We calculate the minimum direct gaps of 11 crystals of three elements with G0W0@PBEsol, running VASP, and collect the results in this table. Before these calculations, we relax all crystal structures with PBE. Unlike the other columns, the mean atomic mass follows from the formula rather than from the calculations.

```
crystal	structure	minimum direct gap (eV)	mean atomic mass (u)
CsNbO3	Amm2	6.4	54.8
LaYO3	P3m1	6.2	55.2
ZrHf3O8	P-4m2	6.1	62.9
ZrHfO4	Cmmm	5.2	55.6
HfTiO4	Pc	4.8	48.4
Li3PS4	I-42m	4.6	22.5
AlInO3	R32	4.3	38.0
Na3TaSe4	I-43m	2.8	70.7
ScInN2	Cm	2.2	46.9
AlInP2	R3m	2.1	50.9
Cd2SeS	P-4m2	1.2	84.0
```

The table's largest minimum direct gap belongs to CsNbO3 (6.4 eV), its smallest to Cd2SeS (1.2 eV). In these data, the minimum direct gap does not follow the mean atomic mass in any clear way. For the 6 crystals that contain oxygen, the minimum direct gap averages 5.5 eV, compared with 2.6 eV for the rest.